## Results for sheets that contain tellurium: mean nearest-neighbour distance and density of states near the Fermi level

For each of 9 sheets that contain tellurium, the mean nearest-neighbour distance and density of states near the Fermi level were calculated with r2SCAN using VASP 6.6.1 and are given in the table below.

| crystal | mean nearest-neighbour distance (Å) | DOS within 0.2 eV of the Fermi level (states/eV per atom) |
|---|---|---|
| HfSnTe2Se2 | 2.74 | 0.2 |
| ZrSn2Te4Se2 | 2.82 | 0.3 |
| Hf2PTe2 | 2.72 | 0.3 |
| TiSnTe4 | 2.81 | 0.3 |
| TiTaSnTe6 | 2.80 | 0.3 |
| ReWTeS3 | 2.44 | 0.5 |
| V2PTe2 | 2.50 | 0.6 |
| NiBi2Te4 | 2.90 | 0.8 |
| NbTe2 | 2.81 | 1.0 |

The mean nearest-neighbour distance is largest for NiBi2Te4, at 2.90 Å, and smallest for ReWTeS3, at 2.44 Å. The mean nearest-neighbour distance does not follow the density of states near the Fermi level in any clear way here.